# Ionisation energy and band gap of films with (010) faces

For 9 films with (010) faces I ran PBE+D3(BJ) calculations in CP2K to get the ionisation energy and band gap. The values are in the table. The structures are not relaxed at this level. I took them from a PBE relaxation done beforehand.

| crystal | crystal structure | film | ionisation energy (eV) | band gap (eV) |
|---|---|---|---|---|
| Ga2InSb3(010) | Imm2 | 13.5 Å | 4.5 | 0.480 |
| GaIn2AsP2(010) | Imm2 | 8.3 Å | 5.0 | 0.944 |
| Ga2In3As5(010) | Cm | 4.2 Å | 5.0 | 1.530 |
| Al2Ga2InAs5(010) | Cm | 6.2 Å | 5.1 | 0.410 |
| CdHg4TeSe4(010) | Imm2 | 6.7 Å | 5.2 | 0.639 |
| Mg2ZnO3(010) | C2/m | 13.6 Å | 5.3 | 1.530 |
| Ga3AlAs4(010) | Cm | 8.1 Å | 5.3 | 1.436 |
| AlGa2InP4(010) | Cm | 4.0 Å | 5.7 | 2.033 |
| SiO2(010) | Cc | 8.8 Å | 6.6 | 1.557 |

On the whole the ionisation energy goes up with the band gap, with some exceptions. I note Ga2In3As5(010) as an exception. Against CdHg4TeSe4(010), it has the larger band gap (1.530 eV against 0.639 eV), while its ionisation energy is lower (5.0 eV against 5.2 eV).

The ionisation energy runs from 4.5 eV for Ga2InSb3(010) up to 6.6 eV for SiO2(010). Averaged over the 6 crystals that contain gallium, the ionisation energy is 5.1 eV. For the rest it is 5.7 eV.